**Crystals of space group R3m: density and minimum optical phonon frequency**

Here 7 crystals of space group R3m are set side by side by their density and minimum optical phonon frequency. Every value was computed with r2SCAN using VASP.

```
crystal,density (g/cm³),min. optical phonon at Γ (cm⁻¹)
KBrO3,3.31,98.8
AlBN2,3.33,318.7
Si6GeSn,3.40,98.5
AlGaSbP,4.23,77.1
AlInAsP,4.24,65.1
InBAs2,5.50,63.8
Cd2TeSe,5.60,30.9
```

The density spans a range from 3.31 g/cm³ for KBrO3 up to 5.60 g/cm³ for Cd2TeSe. Broadly speaking, a higher minimum optical phonon frequency goes hand in hand with a lower density in this table. The comparison between AlBN2 and KBrO3 breaks the pattern. The minimum optical phonon frequency is 318.7 cm⁻¹ for AlBN2 and 98.8 cm⁻¹ for KBrO3, but the density of AlBN2, 3.33 g/cm³, is higher than the 3.31 g/cm³ found for KBrO3.